**Volume per atom, minimum optical phonon frequency and density in a set of crystals that contain fluorine**

Calculations with SevenNet-0 in SevenNet 0.13.0 provide the volume per atom, minimum optical phonon frequency and density of 14 crystals that contain fluorine, which are given in the table below. Of the quantities listed, only the mean atomic mass is obtained from the formula rather than from the calculations.

| crystal | structure | volume per atom (Å³) | mean atomic mass (u) | min. optical phonon at Γ (cm⁻¹) | density (g/cm³) |
|---|---|---|---|---|---|
| NdCN2F | Cmcm | 12.99 | 41 | 85.0 | 5.20 |
| GdCN2F | Cmcm | 12.49 | 43 | 84.8 | 5.75 |
| Li4FeF7 | F-43m | 12.57 | 18 | 80.0 | 2.38 |
| MnF2 | rutile | 13.79 | 31 | 72.0 | 3.73 |
| MgIn2N2F2 | F-43m | 15.00 | 46 | 16.5 | 5.06 |
| BaReF6 | R-3m | 15.49 | 55 | -47.9 | 5.86 |
| SrReF6 | R-3m | 14.17 | 48 | -49.5 | 5.68 |
| ZrTaF6 | Fm-3m | 18.98 | 48 | -64.1 | 4.22 |
| SrPb2F6 | I4/mmm | 18.82 | 68 | -99.5 | 6.04 |
| Cs4HBr2F | Cmmm | 40.13 | 89 | -120.5 | 3.68 |
| Sr3MgHF7 | Amm2 | 15.12 | 35 | -123.0 | 3.86 |
| KSrGeO3F | P-6m2 | 20.02 | 38 | -138.4 | 3.16 |
| KCdGeO3F | P-6m2 | 17.81 | 42 | -275.2 | 3.88 |
| SbS2F | P4_2/mmc | 28.69 | 51 | -303.6 | 2.96 |

NdCN2F shows the highest minimum optical phonon frequency in the table (85.0 cm⁻¹), while the lowest belongs to SbS2F (-303.6 cm⁻¹). In general, a higher minimum optical phonon frequency goes together with a smaller volume per atom.

Not every pair follows this pattern. For ZrTaF6 the minimum optical phonon frequency is -64.1 cm⁻¹ and for Sr3MgHF7 it is -123.0 cm⁻¹, so ZrTaF6 has the higher minimum optical phonon frequency, yet the volume per atom of ZrTaF6, 18.98 Å³, is larger than the 15.12 Å³ of Sr3MgHF7. Of the crystals in the table, 3 contain nitrogen. Their mean minimum optical phonon frequency is 62.1 cm⁻¹, and that of the others -97.2 cm⁻¹. Imaginary phonon frequencies are reported in the table as negative values. Any such value shows that the structure is not stable in this form.